**The formation energy, band gap and volume per atom of crystals of space group P-4m2**

VASP 6.6.1 was used to compute the formation energy, band gap and volume per atom of 17 crystals of space group P-4m2 with HSE06. The table collects the results. Not every crystal here may be possible to make. Calculations of this kind cannot settle that, and some of these crystals exist only on paper.

| crystal | formation energy (eV/atom) | band gap (eV) | volume per atom (Å³) |
|---|---|---|---|
| In2BiAs | -0.17 | 0.00 | 33.2 |
| In2BiP | -0.11 | 0.00 | 31.5 |
| In3AuP2Te2 | -0.30 | 0.17 | 29.2 |
| LiIn3P2Te2 | -0.53 | 1.50 | 28.9 |
| In3CuP2Te2 | -0.37 | 0.81 | 28.0 |
| SiSn3O8 | -1.69 | 4.12 | 25.1 |
| Zn3CdSe4 | -0.83 | 2.02 | 24.5 |
| MgZn3Se4 | -1.00 | 2.60 | 23.9 |
| AlAgS2 | -0.86 | 2.72 | 21.3 |
| Be4Te3Se | -0.58 | 2.60 | 20.9 |
| Al3CuAs2S2 | -0.77 | 2.32 | 20.7 |
| Si3SnO8 | -2.52 | 5.58 | 19.3 |
| Nb2Co2SiGe | -0.50 | 1.67 | 14.6 |
| B2SbP | 0.05 | 1.21 | 14.5 |
| Na4InBH8Cl2O8 | -1.54 | 5.47 | 11.9 |
| B2PN | -0.34 | 1.31 | 8.6 |
| GaBN2 | -0.60 | 4.41 | 8.3 |

Crystals with a larger band gap mostly have a lower formation energy. The rule is not strict, though. GaBN2 and MgZn3Se4 go against the trend. The band gap is 4.41 eV for GaBN2 and 2.60 eV for MgZn3Se4. But the formation energy is -0.60 eV/atom for GaBN2 and -1.00 eV/atom for MgZn3Se4, so it is higher for GaBN2.